### Density of states near the Fermi level and net spin moment per atom of crystals of four elements

For 9 crystals of four elements, the density of states near the Fermi level and net spin moment per atom were calculated with LDA. The calculations were done in FLEUR. The table shows the results. Before these calculations, all structures were relaxed with PBE+D3(BJ). The mean atomic mass is not a calculated result. It follows directly from the chemical formula.

| crystal | structure | DOS within 0.2 eV of the Fermi level (states/eV per atom) | net moment per atom (μB) | mean atomic mass (u) |
|---|---|---|---|---|
| VWSe2S2 | P-6m2 | 0.529 | 0.001 | 76 |
| Co3Ni2Si3Ge2 | Cmmm | 0.737 | 0.057 | 52 |
| NbReSe3S | P3m1 | 0.728 | 0.000 | 91 |
| TiMoTe2S2 | P-6m2 | 0.641 | 0.000 | 77 |
| HfVPtTe6 | P3m1 | 0.513 | 0.155 | 132 |
| VGaSe2S2 | Pm | 0.509 | 0.000 | 57 |
| NbFeAs2Cl2 | P-6m2 | 0.631 | 0.000 | 62 |
| LaCeTeI2 | R3m | 1.974 | 0.224 | 132 |
| VPtTe2Se2 | P2/m | 0.520 | 0.211 | 110 |

LaCeTeI2 has a density of states near the Fermi level of 1.974 states/eV per atom. This is the highest density of states near the Fermi level in the table. VGaSe2S2 has the lowest density of states near the Fermi level, at 0.509 states/eV per atom. The density of states near the Fermi level does not show a clear connection to the net spin moment per atom here. The mean density of states near the Fermi level differs between two groups. It is 0.518 states/eV per atom for the 4 crystals that contain vanadium. It is 0.942 states/eV per atom for the others. VWSe2S2 has a density of states near the Fermi level of 0.529 states/eV per atom, and VPtTe2Se2 has 0.520 states/eV per atom. These are nearly the same. Their values of net spin moment per atom, 0.001 μB and 0.211 μB, are clearly different.